Listed below are the maximum atomic spin moments of 14 crystals of three elements, as calculated with r2SCAN using GPAW. Structural relaxation was carried out with PBEsol before the calculations reported here. Mean atomic masses were obtained from the chemical formulas rather than from the calculations.

| crystal | structure | mean atomic mass (u) | max. spin moment of an atom (μB) |
|---|---|---|---|
| Cu2SiO4 | I4_1/amd | 31.3 | 0.675 |
| FeCo3S8 | R-3 | 40.8 | 0.912 |
| RbNiCl3 | P6_3/mmc | 50.1 | 1.593 |
| NiWO4 | P2/c | 51.1 | 1.674 |
| Fe3Ge2Pb | P6/mmm | 86.7 | 2.235 |
| Mn3GaC | Pm-3m | 49.3 | 2.243 |
| MnAlFe2 | Heusler | 48.4 | 2.274 |
| Li2CoCl4 | Cmmm | 30.7 | 2.546 |
| FeCo2Si | Heusler | 50.4 | 3.067 |
| FeCo3Pt2 | P3m1 | 103.8 | 3.096 |
| MnFeIr6 | P4/mmm | 158.0 | 3.142 |
| MnGaPt2 | Heusler | 128.7 | 3.893 |
| MgMn3Te4 | P-4m2 | 87.4 | 4.173 |
| Ta2MnO6 | P4_2/mnm | 57.0 | 4.360 |

The mean atomic masses and maximum atomic spin moments in the table are broadly correlated: crystals with a higher mean atomic mass mostly show a larger maximum atomic spin moment. Counter to this tendency, the maximum atomic spin moment of RbNiCl3 (1.593 μB) is smaller than that of Li2CoCl4 (2.546 μB), even though the mean atomic mass of RbNiCl3 is higher (50.1 u vs 30.7 u).